### Table of point defects in crystals that contain zinc with their maximum gap near the Fermi level, distance to the site's neighbours, substitution energy and change in volume per atom

Below you'll find maximum gap near the Fermi level, distance to the site's neighbours, substitution energy and change in volume per atom for 10 point defects in crystals that contain zinc. These are calculated values (r2SCAN+D3(BJ)-ATM, run in the unnamed plane-wave code).

| crystal | crystal structure | defect | max. gap near the Fermi level (eV) | mean distance to neighbours (Å) | substitution energy (eV) | change in volume (%) |
|---|---|---|---|---|---|---|
| Mg2ZnCdO4 | P4/mmm | P-doped, cell of 32 atoms | 0.3 | 2.38 | 7.2 | 4.7 |
| InGaZnO4 | R3m | Re-doped, cell of 28 atoms | 1.2 | 2.05 | 4.6 | 2.3 |
| ZnGeO3 | R3c | Ga-doped, cell of 40 atoms | 2.2 | 1.94 | 0.8 | 2.0 |
| TiZnO3 | R-3 | Cd-doped, cell of 40 atoms | 3.5 | 2.25 | 0.8 | 1.8 |
| MgZnO2 | Pmc2_1 | Ag-doped, cell of 32 atoms | 1.7 | 2.20 | 6.8 | 1.8 |
| ZnCu2SiSe4 | I-4 | Al-doped, cell of 32 atoms | 1.0 | 2.41 | 1.1 | 1.1 |
| ZnCu2SiS4 | Pmn2_1 | Ge-doped, cell of 32 atoms | 1.5 | 2.24 | 1.0 | 0.9 |
| ZnS | zinc blende | Pt-doped, cell of 32 atoms | 1.4 | 2.38 | 3.5 | 0.3 |
| Zn3Ga2Se6 | R3 | Li-doped, cell of 33 atoms | 1.7 | 2.46 | 0.2 | 0.0 |
| ZnTe | zinc blende | Be-doped, cell of 32 atoms | 2.0 | 2.48 | 0.3 | -1.4 |

Of all the crystals listed, Cd-doped TiZnO3 has the largest maximum gap near the Fermi level and P-doped Mg2ZnCdO4 the smallest maximum gap near the Fermi level: 3.5 eV and 0.3 eV, respectively. As a rule, a larger maximum gap near the Fermi level goes along with a lower substitution energy in this table, though it doesn't hold for every pair. Ag-doped MgZnO2 doesn't fit that tendency. Its maximum gap near the Fermi level is larger than that of Al-doped ZnCu2SiSe4 (1.7 eV against 1.0 eV), yet its substitution energy is higher (6.8 eV against 1.1 eV). Likewise for Ga-doped ZnGeO3 and Li-doped Zn3Ga2Se6, the maximum gap near the Fermi level is larger for Ga-doped ZnGeO3 (2.2 eV, compared with 1.7 eV for Li-doped Zn3Ga2Se6), and still the substitution energy of Ga-doped ZnGeO3 is higher (0.8 eV, compared with 0.2 eV).

These are neutral defects, with energies given for atom exchange with the pure elements.